# Results for crystals that contain calcium: maximum zone-centre phonon frequency without LO shift, longitudinal speed of sound and shear modulus

In the table, calculated values of the maximum zone-centre phonon frequency without LO shift, longitudinal speed of sound and shear modulus are given for 16 crystals that contain calcium. The calculations were performed with UPET at the PET-MAD-S 1.6 level.

\begin{tabular}{lrrrr}
\hline
crystal & structure & max. phonon at Γ, no LO shift (cm⁻¹) & longitudinal speed of sound (km/s) & shear modulus (GPa) \\
\hline
CaAlInTe2S2 & C2 & 454 & 3.382 & 12 \\
Ca4AlBi & P4mm & 229 & 3.948 & 17 \\
CaWS4 & I4\_1/a & 472 & 4.047 & 17 \\
Ca4SnBi & P4mm & 210 & 3.764 & 21 \\
Ca3SbCl3 & Pm-3m & 260 & 4.859 & 24 \\
CaGa2Sb2 & R-3m & 255 & 4.000 & 26 \\
CaBeS4 & P2\_1/c & 460 & 6.155 & 26 \\
CaZn2AsP & P2/m & 287 & 4.667 & 26 \\
CaTe & rock salt & 157 & 4.208 & 27 \\
CaZn2SbP & Pmmm & 314 & 4.414 & 27 \\
CaSiF6 & Fm-3m & 712 & 6.579 & 28 \\
CaLiInF6 & P-31c & 529 & 5.096 & 28 \\
CaScSiH & P-6m2 & 998 & 6.278 & 29 \\
Ca2CdSe2F2 & P-4m2 & 339 & 4.623 & 29 \\
CaScAgN2 & R3m & 496 & 5.223 & 36 \\
CaMoGeO6 & P312 & 759 & 6.303 & 50 \\
\hline
\end{tabular}

The shear modulus ranges from 12 GPa for CaAlInTe2S2 to 50 GPa for CaMoGeO6. Crystals with a higher shear modulus tend to have a higher longitudinal speed of sound as well. Not every pair fits. For Ca2CdSe2F2 the shear modulus is 29 GPa and the longitudinal speed of sound is 4.623 km/s. For CaBeS4 they are 26 GPa and 6.155 km/s. The longitudinal speed of sound of Ca2CdSe2F2 is lower, although its shear modulus is higher. An exception is likewise recorded for CaTe relative to Ca3SbCl3. The higher shear modulus belongs to CaTe, at 27 GPa against 24 GPa, yet a longitudinal speed of sound of 4.208 km/s is obtained for CaTe, which is lower than the 4.859 km/s of Ca3SbCl3. For the 3 entries that contain sulfur, the shear modulus averages 18 GPa. The remaining entries average 28 GPa.